Density of states near the Fermi level, degree of spin polarisation near the Fermi level and net spin moment per atom of crystals of two elements

FLEUR MaX-R8.1 was used to calculate the density of states near the Fermi level, degree of spin polarisation near the Fermi level and net spin moment per atom of 11 crystals of two elements with LDA (VWN), and the results were entered in the table. Before these calculations, all structures had been relaxed using PBEsol. The mean atomic mass listed for each crystal followed from its formula and was not computed.

```
crystal   structure  DOS within 0.2 eV of the Fermi level (states/eV per atom)  mean atomic mass (u)  degree of spin polarisation (%)  net moment per atom (μB)
CrSb2          Pnnm                                                      0.589                    99                            95.97                      0.67
MnSn2        I4/mcm                                                      0.606                    97                            32.13                      0.63
CrSb      NiAs type                                                      0.639                    87                            20.04                      1.26
GdSn3    Cu3Au type                                                      0.696                   128                            30.55                      1.69
CrAs      NiAs type                                                      0.714                    63                            18.60                      1.06
Fe3Pd2       I4/mmm                                                      0.828                    76                            62.45                      1.80
Fe7Co         Im-3m                                                      0.906                    56                            25.89                      2.16
FeAs      NiAs type                                                      0.936                    65                            31.40                      0.37
Fe7Ru         Im-3m                                                      1.139                    61                            39.60                      2.02
Fe3W     Cu3Au type                                                      1.315                    88                            26.06                      0.30
YCo5         P6/mmm                                                      1.696                    64                            68.46                      1.10
```

No clear relation between the mean atomic mass and the degree of spin polarisation near the Fermi level appeared in this table.